The table below lists the elastic constant C12, minimum direct gap, elastic constant C33 and elastic constant C13 of 9 crystals that contain gallium. I calculated all values with r2SCAN+D3(BJ)-ATM in the unnamed plane-wave code.

| crystal | structure | C12 (GPa) | minimum direct gap (eV) | C33 (GPa) | C13 (GPa) |
|---|---|---|---|---|---|
| GaSe | P6_3/mmc | 26.4 | 1.508 | 30.63 | 8 |
| GaS | R-3m | 32.6 | 2.109 | 33.48 | 9 |
| GaTe | P6_3/mmc | 19.8 | 1.187 | 26.15 | 7 |
| AlGa2As2P | P3m1 | 47.4 | 1.524 | 165.95 | 38 |
| Ga3InTe2Se2 | P3m1 | 21.1 | 0.601 | 27.19 | 10 |
| GaBPN | P3m1 | 80.6 | 0.761 | 463.08 | 50 |
| Ga3Sb2As | I-4m2 | 20.7 | 0.370 | 96.57 | 42 |
| Ga3Sb2P | I-4m2 | 21.8 | 0.508 | 102.75 | 45 |
| Ga3InTeSe3 | P3m1 | 23.4 | 0.817 | 27.58 | 9 |

A higher elastic constant C33 usually goes with a higher elastic constant C13 here. Compare GaSe with Ga3InTe2Se2. Although GaSe has the higher elastic constant C33, 30.63 GPa against 27.19 GPa, its elastic constant C13 of 8 GPa is lower than that of Ga3InTe2Se2, 10 GPa.